Overview of density, volume per atom and band gap in crystals of space group P4/mmm that contain tin

VASP calculations at the r2SCAN level provide the density, volume per atom and band gap listed here for 12 crystals of space group P4/mmm that contain tin. The mean atomic mass is not a calculated result but follows from the formula.

| crystal | density (g/cm³) | volume per atom (Å³) | mean atomic mass (u) | band gap (eV) |
|---|---|---|---|---|
| CsSnICl2 | 3.800 | 39.3 | 89.88 | 0.53 |
| SrTi2SnO6 | 5.499 | 12.0 | 39.81 | 1.80 |
| SrZr2SnO6 | 5.632 | 14.3 | 48.48 | 3.29 |
| Sn3PbSeS3 | 5.943 | 25.8 | 92.31 | 0.00 |
| BaCaSn2O6 | 6.252 | 13.6 | 51.08 | 2.04 |
| BaSr2Sn3O9 | 6.579 | 13.7 | 54.18 | 1.91 |
| BaSrHfSnO6 | 7.350 | 14.0 | 61.81 | 2.61 |
| LiAg2Sn | 7.812 | 18.1 | 85.35 | 0.00 |
| SrHf2SnO6 | 7.918 | 13.8 | 65.93 | 3.47 |
| PrLuSn6 | 8.223 | 26.0 | 128.52 | 0.00 |
| CoNi6Sn | 9.437 | 11.7 | 66.23 | 0.00 |
| NiPt2Sn | 15.499 | 15.2 | 141.89 | 0.00 |

Crystals with a higher mean atomic mass mostly have a smaller band gap. One exception is SrHf2SnO6: its mean atomic mass is higher than that of SrTi2SnO6 (65.93 u against 39.81 u), yet its band gap is larger (3.47 eV against 1.80 eV).

Some of these crystals exist only on paper, and calculations like these cannot show whether all of them can be made.